# Band gaps calculated for crystals of space group P3m1

For 8 crystals of space group P3m1, the band gaps were calculated with HSE06@PBE using GPAW, and the results are collected in the table. Before these calculations, the structures were relaxed with PBEsol. The mean atomic mass in the table was not a result of the calculations but followed from the formula of each crystal.

\begin{tabular}{lrr}
\hline
crystal & band gap (eV) & mean atomic mass (u) \\
\hline
AlGa5Sb6 & 0.717 & 92 \\
MgCd2S3 & 2.546 & 58 \\
Ba2Sr3Ta2Nb2O15 & 4.975 & 55 \\
Zn8TeS7 & 0.994 & 55 \\
Hf2SiGeO8 & 5.493 & 49 \\
BeCdNCl & 1.512 & 43 \\
Si2SnC3 & 1.557 & 35 \\
ZrSi5C6 & 1.782 & 25 \\
\hline
\end{tabular}

Within this set, knowing the band gap of a crystal said little about its mean atomic mass. Of the crystals in the table, Hf2SiGeO8 had the largest band gap, at 5.493 eV, and AlGa5Sb6 the smallest band gap, at 0.717 eV.